# Calculated band gap and electron affinity across films that contain tellurium

The table below lists the band gap and electron affinity of 10 films that contain tellurium, all calculated with PBEsol in GPAW. We take the structures as relaxed with PBE and do not relax them again.

```
crystal            crystal structure    film  band gap (eV)  electron affinity (eV)
Bi2Sb2Te3Se3(010)                 Cm   8.4 Å            0.8                     3.9
InCuTe2(110)                   I-42d   4.5 Å            0.9                     4.0
AgInTe2(110)                   I-42d   9.3 Å            0.9                     4.3
BeTe(10-10)                 wurtzite  13.8 Å            1.9                     3.3
ZnTe(110)                zinc blende  17.5 Å            1.4                     3.9
CdTe(11-20)                 wurtzite  11.7 Å            1.3                     4.1
Zn3TeSeS(11-20)                 P3m1   8.2 Å            1.8                     3.8
TeS3(111)                      Im-3m   9.6 Å            0.2                     5.2
BaTe(110)                  rock salt  22.6 Å            1.2                     2.8
MgTe(10-10)                 wurtzite  12.0 Å            2.3                     3.6
```

Between TeS3(111), at 0.2 eV, and MgTe(10-10), at 2.3 eV, lie the band gaps of all the other crystals. Where the band gap is larger, the electron affinity tends to be smaller. Compare Zn3TeSeS(11-20) with BaTe(110). The band gap is larger for Zn3TeSeS(11-20), 1.8 eV against 1.2 eV, and still the electron affinity of Zn3TeSeS(11-20) is larger: 3.8 eV against 2.8 eV.